Table of formation energy, volume per atom and maximum atomic spin moment for crystals that contain vanadium

We computed the formation energy, volume per atom and maximum atomic spin moment of 17 crystals that contain vanadium at the PBE level in VASP, and the table gathers the values. The mean atomic mass is not produced by the calculations but is fixed by the formula.

```
crystal     structure  formation energy (eV/atom)  volume per atom (Å³)  mean atomic mass (u)  max. spin moment of an atom (μB)
VFeO4           I-4m2                      −1.798                 11.14                 28.46                              3.50
Na3VP2           Ibam                      −0.437                 21.77                 30.31                              0.18
ZrV2P12          C2/c                      −0.396                 16.78                 37.65                              1.11
V2Cr2BP2        P-62m                      −0.518                 11.68                 39.80                              0.23
V4SeS7            R3m                      −0.781                 18.06                 42.26                              0.97
VMn2BiO7           Cm                      −1.765                 12.58                 43.80                              3.60
TaNbVMoO8        Cmm2                      −2.355                 11.59                 45.73                              1.80
VInSi2S2         P4mm                      −0.132                 16.81                 47.68                              0.73
MgVGa2          P-43m                       0.209                 17.75                 53.67                              2.48
V4NiAs         P4/mcc                      −0.131                 13.52                 56.23                              0.00
TiVGe            Pnma                      −0.552                 15.17                 57.15                              0.00
VGa3Ni12       P4/mmm                      −0.296                 11.34                 60.28                              0.26
V5Ga4Cu4         I4/m                      −0.035                 13.82                 60.60                              0.00
V4Ni2RuGe8      P-4m2                      −0.105                 14.91                 66.88                              0.00
V3GaSn           Pnma                       0.061                 16.97                 68.25                              0.80
VMnAlSn2         Cmce                      −0.051                 17.73                 74.06                              2.62
Zr9V4Cr      P6_3/mmc                       0.066                 19.63                 76.91                              0.00
```

Of all the entries, MgVGa2 reaches the highest formation energy (0.209 eV/atom), while TaNbVMoO8 has the lowest formation energy (−2.355 eV/atom). Crystals with a higher formation energy tend to have a higher mean atomic mass as well, though not necessarily without exceptions. The trend does not hold for Na3VP2 and TaNbVMoO8. Although the formation energy of Na3VP2 is higher (−0.437 eV/atom versus −2.355 eV/atom), its mean atomic mass (30.31 u) is lower than that of TaNbVMoO8 (45.73 u). Splitting the table, we find a mean formation energy of −1.973 eV/atom for the 3 crystals that contain oxygen and of −0.221 eV/atom for all others.